# Table of mean nearest-neighbour distance, density and formation energy for crystals of two elements

The following table holds calculated mean nearest-neighbour distance, density and formation energy for 19 crystals of two elements. The calculations used PET-MAD-S 1.6 and were run in UPET. The mean atomic mass requires no calculation of the crystal. It follows from the formula alone.

| crystal | structure | mean nearest-neighbour distance (Å) | density (g/cm³) | formation energy (eV/atom) | mean atomic mass (u) |
|---|---|---|---|---|---|
| NaH | rock salt | 2.392 | 1.456 | -0.26 | 12.00 |
| Si7C9 | Pm | 1.769 | 3.139 | 0.45 | 19.04 |
| VBe2 | P6_3/mmc | 2.268 | 3.954 | -0.24 | 22.99 |
| SiGe4 | Imm2 | 2.422 | 4.745 | 0.00 | 63.72 |
| Ti7Nb | Im-3m | 2.828 | 5.102 | 0.12 | 53.50 |
| Zr3N4 | Fd-3m | 2.127 | 5.771 | -1.85 | 47.10 |
| MoP2 | C2/m | 2.400 | 5.929 | -0.53 | 52.63 |
| InC | P6_3/mmc | 2.219 | 6.580 | 1.29 | 63.42 |
| Sn3C5 | P-43m | 1.849 | 6.704 | 1.12 | 52.02 |
| AlAg | R-3m | 2.794 | 6.791 | -0.04 | 67.43 |
| TaSe4 | P4/mcc | 2.580 | 7.186 | -0.57 | 99.37 |
| ZrZn2 | cubic Laves | 2.740 | 7.490 | -0.36 | 73.99 |
| ZnAg | C2/m | 2.726 | 9.227 | -0.05 | 86.62 |
| Hf3Ti | Imm2 | 3.064 | 11.342 | 0.03 | 145.83 |
| HfC | WC type | 2.359 | 12.136 | -0.32 | 95.25 |
| Ta2F | Fmmm | 2.068 | 13.171 | -1.05 | 126.97 |
| Ta2N | P6_3/mmc | 2.234 | 15.567 | -0.81 | 125.30 |
| W2Mo | P-3m1 | 2.737 | 16.177 | 0.00 | 154.54 |
| AlPt3 | I4/mcm | 2.646 | 17.163 | -0.73 | 153.06 |

With 17.163 g/cm³, AlPt3 has the highest density of all, while the density of NaH, 1.456 g/cm³, is the lowest in the table. Crystals with a higher density tend to have a higher mean atomic mass as well, though not without exception. Sn3C5 and SiGe4 depart from this pattern. The density is higher for Sn3C5 (6.704 g/cm³) than for SiGe4 (4.745 g/cm³), yet the mean atomic mass of Sn3C5, at 52.02 u, is lower than the 63.72 u found for SiGe4. In SiGe4 the atoms weigh more on average than in Sn3C5, yet SiGe4 is less dense. The reason is the larger volume per atom, 22.299 Å³ as against 12.885 Å³.